## Results for crystals of space group P-3m1 that contain oxygen: band gaps

For 11 crystals of space group P-3m1 that contain oxygen, the table shows band gaps. These are results of LDA calculations run in FLEUR. The structures used here were relaxed in advance at the PBEsol level. Mean atomic mass is taken from the formula rather than calculated.

| crystal | band gap (eV) | mean atomic mass (u) |
|---|---|---|
| Y2O3 | 4.09 | 45.2 |
| La2O3 | 3.73 | 65.2 |
| Sc2O3 | 3.37 | 27.6 |
| Gd2O3 | 2.78 | 72.5 |
| Ce2HfO6 | 1.68 | 61.6 |
| Ce2SnO6 | 1.55 | 55.0 |
| AlGaCu2O4 | 1.40 | 36.0 |
| GaInCu2O4 | 0.48 | 47.0 |
| Nd2O3 | 0.00 | 67.3 |
| Zr4In2BO | 0.00 | 77.7 |
| LuScMn2O6 | 0.00 | 42.6 |

Along Sc2O3 3.37 eV, Y2O3 4.09 eV, La2O3 3.73 eV only one element changes, moving down its group. The band gap does not follow a single direction. No clear pattern links the band gap to the mean atomic mass among these crystals.

Whether every one of these crystals can actually be made is not something these calculations reveal. Some are known only on paper.